# Calculated band gap and net spin moment per atom for crystals of three elements

This page lists the band gap and net spin moment per atom of 8 crystals of three elements. I calculated all values with LDA+U in SIESTA 5.4.2.

| crystal | structure | band gap (eV) | net moment per atom (μB) |
|---|---|---|---|
| Na2FeO3 | Cmc2_1 | 0.56 | 0.00 |
| VZnF5 | C2/c | 2.11 | 0.29 |
| MgCo2O3 | P3m1 | 0.83 | 1.00 |
| Ca3MnO4 | C2/m | 2.41 | 0.62 |
| MgVF5 | C2/c | 2.12 | 0.29 |
| Rb3CrH6 | I4/mmm | 2.59 | 0.30 |
| MnPbO4 | Cmmm | 0.00 | 0.51 |
| V2Mn2O7 | C2/m | 0.71 | 0.91 |

Knowing the net spin moment per atom of a crystal here tells you little about its band gap. For the crystals that contain oxygen, 5 in all, the net spin moment per atom averages 0.61 μB. For the remaining ones it averages 0.29 μB. Of all entries, MgCo2O3 has the largest net spin moment per atom, at 1.00 μB, and Na2FeO3 has the smallest, at 0.00 μB.